### Comparing Fermi velocities across crystals that contain iron

Below are 20 crystals that contain iron. Their Fermi velocities come from calculations with LDA in FLEUR MaX-R8.1. The relaxation of the structures was done beforehand, with PBEsol. The mean atomic mass is not a calculated result. It follows from the formula.

| crystal | structure | mean atomic mass (u) | mean Fermi velocity (×10⁵ m/s) |
|---|---|---|---|
| FeNiPt2 | Pmmm | 126 | 3.0 |
| FeRu2Pb | Heusler | 116 | 2.9 |
| FeNiTe2 | P-3m1 | 92 | 3.0 |
| Fe3Pt | Cu3Au type | 91 | 2.7 |
| HfFeCoNi | Pmm2 | 88 | 2.1 |
| MnFeMo2 | P4/mmm | 76 | 2.4 |
| VInFe2 | Heusler | 69 | 1.5 |
| FePtB2 | Amm2 | 68 | 2.6 |
| Fe2PI | R-3m | 67 | 2.0 |
| Ti2FeRu | P4/mmm | 63 | 3.5 |
| FeCo2 | P-3m1 | 58 | 2.4 |
| FeNi | P4/mmm | 57 | 4.0 |
| FeNi | CsCl type | 57 | 2.4 |
| FeNi | WC type | 57 | 2.8 |
| Fe2SeS | P-6m2 | 56 | 2.5 |
| MnFe3 | P4/mmm | 56 | 2.3 |
| TiVMnFe | P4mm | 52 | 3.4 |
| TiFe | CsCl type | 52 | 4.5 |
| FeSi | CsCl type | 42 | 2.6 |
| FeCoB2 | Amm2 | 34 | 1.9 |

TiFe has the highest Fermi velocity in the table, at 4.5 ×10⁵ m/s. VInFe2 has the lowest Fermi velocity, at 1.5 ×10⁵ m/s. We see no clear link between the Fermi velocity and the mean atomic mass here.